**Computed density of states near the Fermi level and distance to the site's neighbours of selected point defects in crystals that contain nitrogen**

For 15 point defects in crystals that contain nitrogen, the density of states near the Fermi level and distance to the site's neighbours given below were obtained from r2SCAN calculations performed in the unnamed plane-wave code.

| crystal | crystal structure | defect | DOS within 0.4 eV of the Fermi level (states/eV per atom) | mean distance to neighbours (Å) |
|---|---|---|---|---|
| ZrHfN2 | P4/mmm | 6.25% Pb, +1% biaxial strain in the (001) plane | 0.315 | 2.413 |
| HfTi4N5 | R-3m | 20% O | 0.427 | 2.257 |
| Ti6CN5 | C2/m | 20% O | 0.395 | 2.192 |
| Mn3N2 | I4/mmm | C-doped, cell of 40 atoms | 0.313 | 2.056 |
| MoN | P6_3/mmc | O-doped, cell of 32 atoms | 0.431 | 2.229 |
| Zr2NbC2N | P-3m1 | Mo-doped, cell of 24 atoms | 0.238 | 2.272 |
| Hf4Ti3N7 | R-3m | 3.57% O | 0.341 | 2.288 |
| Sc3InN | Pm-3m | Cd-doped, cell of 35 atoms | 0.435 | 3.141 |
| Zr2HfTi2N5 | Cm | B-doped, cell of 30 atoms | 0.356 | 2.261 |
| HfTi3CN3 | R3m | Bi-doped, cell of 32 atoms | 0.346 | 2.347 |
| TiMo7N8 | P3m1 | P-doped, cell of 32 atoms | 0.409 | 2.357 |
| WN | WC type | 3.7% B | 0.468 | 2.197 |
| Ti2N | I4_1/amd | 10% C | 0.453 | 2.080 |
| Hf2TiNb3N6 | P3m1 | 4.17% O | 0.299 | 2.265 |
| ZrHfNbN3 | Imm2 | Ta-doped, cell of 30 atoms | 0.306 | 2.236 |

Sorting the crystals by density of states near the Fermi level does not produce any clear ordering in distance to the site's neighbours. HfTi4N5 with 20% O (0.427 states/eV per atom) and Cd-doped Sc3InN (0.435 states/eV per atom) are nearly matched in density of states near the Fermi level. Their distance to the site's neighbours, by contrast, is 2.257 Å and 3.141 Å, respectively.